Below are PBEsol results for 17 crystals that contain tantalum. The calculations were run in SIESTA and give the elastic constant C44, shear modulus and elastic constant C11 of each crystal.

| crystal | C44 (GPa) | shear modulus (GPa) | C11 (GPa) |
|---|---|---|---|
| TaZn2 (cubic Laves) | 118.0 | 119 | 339.23 |
| TaN (WC type) | 252.7 | 257 | 677.67 |
| MgTaO3 (cubic perovskite) | 17.9 | 51 | 419.70 |
| Ba2YTaO6 (Fm-3m) | 70.8 | 87 | 305.36 |
| Ba2ZrTaO6 (P4/mmm) | 82.0 | 100 | 359.93 |
| LiTaO2 (P6_3/mmc) | 73.2 | 121 | 483.24 |
| Sr2LaTaO6 (R-3) | 33.5 | 45 | 236.57 |
| Ba2TaAlO6 (P4/mmm) | 129.3 | 119 | 347.74 |
| TaMo3C4 (Pm-3m) | 139.2 | 187 | 737.45 |
| Li2TaSbO6 (R3) | 117.9 | 100 | 247.37 |
| LiTaO3 (R3c) | 91.7 | 89 | 237.66 |
| LiTaO3 (R-3) | 24.0 | 43 | 232.36 |
| TaC (zinc blende) | 86.9 | 82 | 343.26 |
| TaN (rock salt) | 59.8 | 123 | 752.52 |
| TaTe4 (P4/mcc) | 7.2 | 18 | 86.79 |
| KTaO2 (P6_3/mmc) | 79.5 | 104 | 345.23 |
| TaP (WC type) | 209.7 | 131 | 307.72 |

Crystals with a higher elastic constant C11 tend to have a higher shear modulus. The trend is not strict. Compare MgTaO3 with TaP. The elastic constant C11 is 419.70 GPa for MgTaO3 and 307.72 GPa for TaP. The shear modulus, however, is 51 GPa for MgTaO3 and 131 GPa for TaP, so that of MgTaO3 is lower. The tendency also fails for TaC compared with Li2TaSbO6. The elastic constant C11 is 343.26 GPa for TaC and 247.37 GPa for Li2TaSbO6, so TaC has the higher elastic constant C11. The shear modulus is 82 GPa for TaC and 100 GPa for Li2TaSbO6, so that of TaC is lower. Of all crystals listed, TaN (rock salt) has the highest elastic constant C11 (752.52 GPa). TaTe4 has the lowest elastic constant C11 (86.79 GPa).